Table of minimum direct gap, ionisation energy and surface energy for films that contain tellurium

With Quantum ESPRESSO, the minimum direct gap, ionisation energy and surface energy were computed at the PBEsol level for 17 films that contain tellurium, which are collected in the following table.

```
crystal           crystal structure    film  minimum direct gap (eV)  ionisation energy (eV)  surface energy (J/m²)
Pb2TeS(010)                    C2/m  17.6 Å                     0.76                    4.67                   0.32
ZnSnTe3(11-20)                  R3m   4.2 Å                     0.98                    4.94                   0.15
HgCdTe2(11-20)                  R3m   6.9 Å                     1.02                    5.04                   0.24
Zn4TeSe2S(11-20)               P3m1  10.0 Å                     1.67                    5.36                   0.28
Ge2TeSe(11-20)                  R3m   4.0 Å                     0.63                    4.61                   0.28
Zn3Hg2Te5(100)                I-4m2   6.6 Å                     0.96                    4.91                   0.28
ZnTe(110)               zinc blende  17.3 Å                     1.58                    5.12                   0.34
MgCdTeS(11-20)                 P3m1   6.5 Å                     2.06                    5.79                   0.32
MgZnHgTe3(11-20)               P3m1   6.7 Å                     1.50                    5.27                   0.28
Hg5Te4Se(010)                    Cm   4.6 Å                     1.24                    5.07                   0.14
Pb5Te4Se(110)                I4/mmm   6.4 Å                     0.93                    4.43                   0.16
MgHg4Te5(100)                 I-4m2   9.2 Å                     0.77                    5.04                   0.20
Zn4CdTe5(11-20)                 R3m   8.7 Å                     1.71                    5.22                   0.30
Hg5TeSe4(100)                 I-4m2   8.8 Å                     0.45                    5.15                   0.19
Pb4Te2SeS(010)                 C2/m   8.8 Å                     1.02                    4.73                   0.34
ZnCdTe2(11-20)                  R3m   4.4 Å                     2.17                    5.38                   0.24
TeSe(100)                        C2  22.3 Å                     0.48                    5.11                   0.53
```

Of all entries, ZnCdTe2(11-20) has the largest minimum direct gap, at 2.17 eV, and Hg5TeSe4(100) the smallest, at 0.45 eV. Crystals with a larger minimum direct gap tend to have a higher ionisation energy as well. An exception to this tendency is Pb4Te2SeS(010): its minimum direct gap is larger than that of Hg5TeSe4(100) (1.02 eV against 0.45 eV), yet its ionisation energy is lower (4.73 eV against 5.15 eV). A mean minimum direct gap of 1.74 eV is obtained for the 4 crystals that contain cadmium, compared with 1.00 eV for the others.